Calculations with PET-OMat-S in UPET 0.3.1 were performed for 12 crystals of space group I-4m2, and the resulting density and mean nearest-neighbour distance are collected in the table below. It should be noted that the mean atomic mass is taken from the formula rather than from the calculations.

| crystal | density (g/cm³) | mean atomic mass (u) | mean nearest-neighbour distance (Å) |
|---|---|---|---|
| LaCoPtSi2 | 8.6 | 89.82 | 2.574 |
| InSb | 6.9 | 118.29 | 3.070 |
| BaFeCoAs2 | 6.7 | 80.39 | 2.547 |
| InGe | 6.6 | 93.72 | 2.870 |
| ZnCdNi4O8 | 5.9 | 38.61 | 1.948 |
| SrZnPdSi2 | 5.6 | 63.12 | 2.633 |
| Li2NiCuO4 | 4.8 | 25.01 | 1.959 |
| Mg3Cd2O5 | 4.5 | 37.77 | 2.068 |
| CaGaCuP2 | 4.3 | 47.06 | 2.591 |
| ScGeSbS4 | 3.9 | 52.51 | 2.637 |
| ZrSi6C7 | 3.6 | 24.56 | 1.923 |
| Si6GeC7 | 3.6 | 23.23 | 1.903 |

A higher mean atomic mass tends to go with a higher density in this table. ScGeSbS4 and Li2NiCuO4 run against this tendency. Although ScGeSbS4 has the higher mean atomic mass (52.51 u, compared with 25.01 u for Li2NiCuO4), its density of 3.9 g/cm³ is lower than the 4.8 g/cm³ of Li2NiCuO4. Heavier atoms would by themselves give ScGeSbS4 the higher density. The volume per atom of ScGeSbS4, 22.3 Å³, is however sufficiently above that of Li2NiCuO4, 8.7 Å³, that ScGeSbS4 is the less dense crystal, as follows from density being mean atomic mass divided by volume per atom.